Computed values of density of states near the Fermi level and maximum atomic spin moment in crystals of space group Pmmm

VASP was used with PBEsol+SOC to calculate density of states near the Fermi level and maximum atomic spin moment. The calculations cover 12 crystals of space group Pmmm. The table below gives the results. Structure relaxation was done in a separate step with PBEsol. The chemical formula alone gives the mean atomic mass. It is listed for reference, not as a calculated result.

```
crystal      DOS within 0.2 eV of the Fermi level (states/eV per atom)  mean atomic mass (u)  max. spin moment of an atom (μB)
AlCoNiIr                                                          1.23                 84.21                             1.028
Co3Ni2IrRu2                                                       1.24                 86.07                             1.537
CoPdPtRu                                                          1.51                115.38                             1.561
CoCuPdPt                                                          1.34                105.99                             1.934
AlFeNiIr                                                          0.90                 83.44                             2.681
FeCoNiPt                                                          0.74                 92.14                             2.827
FeCoPdPt                                                          0.75                104.07                             2.970
MnAlNiIr                                                          0.46                 83.21                             3.390
MnZnNiRh                                                          0.47                 70.48                             3.393
MnAlNiRh                                                          0.39                 60.88                             3.474
MnGaNiRh                                                          0.41                 71.57                             3.489
Mn2PdPt                                                           0.49                102.84                             3.810
```

Crystals with a higher density of states near the Fermi level mostly have a smaller maximum atomic spin moment. CoPdPtRu and AlCoNiIr are an example of an exception. Although the density of states near the Fermi level of CoPdPtRu is higher, at 1.51 states/eV per atom against 1.23 states/eV per atom, its maximum atomic spin moment is larger, at 1.561 μB against 1.028 μB. Of all crystals in the table, Mn2PdPt has the largest maximum atomic spin moment, with 3.810 μB. AlCoNiIr has the smallest, with 1.028 μB.